## Films with (001) faces that contain oxygen and their electron affinity, ionisation energy and band gap

Here are 9 films with (001) faces that contain oxygen. The columns show electron affinity, ionisation energy and band gap. These are calculated values. The method is PBEsol, and the program is GPAW. These calculations used fixed structures. They had been relaxed earlier with r2SCAN.

| crystal | crystal structure | film | electron affinity (eV) | ionisation energy (eV) | band gap (eV) |
|---|---|---|---|---|---|
| MgZnO2(001) | – | 8 Å, Zn at the surface | 3.7 | 5.0 | 1.36 |
| BaGeO3(001) | P2_12_12_1 | 6.4 Å | 1.6 | 5.2 | 3.54 |
| MgSiO3(001) | C2/c | 4.9 Å | 2.4 | 5.7 | 3.29 |
| TaNO(001) | C2/m | 19.2 Å | 4.6 | 6.2 | 1.62 |
| AgReO4(001) | I4_1/a | 11.6 Å | 5.3 | 7.1 | 1.85 |
| SiGeO4(001) | P2/c | 9.3 Å | 3.9 | 7.2 | 3.31 |
| HfO2(001) | Pbca | 10.1 Å | 4.0 | 7.3 | 3.25 |
| SiO2(001) | P4_12_12 | 5.3 Å | 4.0 | 7.7 | 3.73 |
| GeO2(001) | P4_12_12 | 9.0 Å | 5.4 | 7.7 | 2.30 |

There is a trend here. Where the ionisation energy is higher, the electron affinity is mostly larger as well. Not every pair fits. SiO2(001) has the higher ionisation energy, 7.7 eV compared with 7.1 eV for AgReO4(001). Its electron affinity, 4.0 eV, is smaller than the 5.3 eV of AgReO4(001).